Calculations with LDA in SIESTA gave the degree of spin polarisation near the Fermi level and net spin moment per atom shown here. The set covers 17 crystals that contain chromium. Geometry relaxation was done separately, using PBEsol. The column of mean atomic mass needs no calculation. The formula fixes it.

```
crystal    structure  degree of spin polarisation (%)  net moment per atom (μB)  mean atomic mass (u)
ZrTi3CrN5       I4mm                             9.97                       0.2                  35.7
CrCuTeSe        P3m1                            66.19                       0.8                  80.5
Ti3CrMoN5       I4mm                             1.82                       0.2                  36.2
CrFe4           C2/m                            27.05                       1.6                  55.1
CrTe       NiAs type                            36.68                       1.7                  89.8
BaCr2As2      I4/mmm                            15.38                       0.8                  78.2
MnCrSi2       Pmn2_1                            61.60                       0.2                  40.8
Cr3Se4          C2/m                            15.98                       1.3                  67.4
CrGe2Se3        Immm                            99.84                       0.7                  72.4
CrFe3           R-3m                            19.11                       1.3                  54.9
CrAs       NiAs type                            22.53                       1.1                  63.5
Cr3NiSb4       P-3m1                             8.97                       1.0                  87.7
Ti2CrN3        P-3m1                            18.27                       0.3                  31.6
NbCrS4          Cmmm                            17.12                       0.4                  45.5
CrPbO4          Cmmm                            92.96                       0.3                  53.9
CrB2          P6/mmm                            53.45                       0.2                  24.5
CrCo2CuO4       C2/m                             8.17                       0.5                  37.2
```

The degree of spin polarisation near the Fermi level gives no useful guide to the mean atomic mass for these crystals. Of all entries, CrGe2Se3 shows the highest degree of spin polarisation near the Fermi level, 99.84 %. At the other end is Ti3CrMoN5, with 1.82 %. Group 1: the 3 crystals that contain selenium, mean degree of spin polarisation near the Fermi level 60.67 %. Group 2: all others, mean degree of spin polarisation near the Fermi level 28.08 %.

Calculations of this kind do not show whether all of these crystals can be made. Some of them exist only on paper.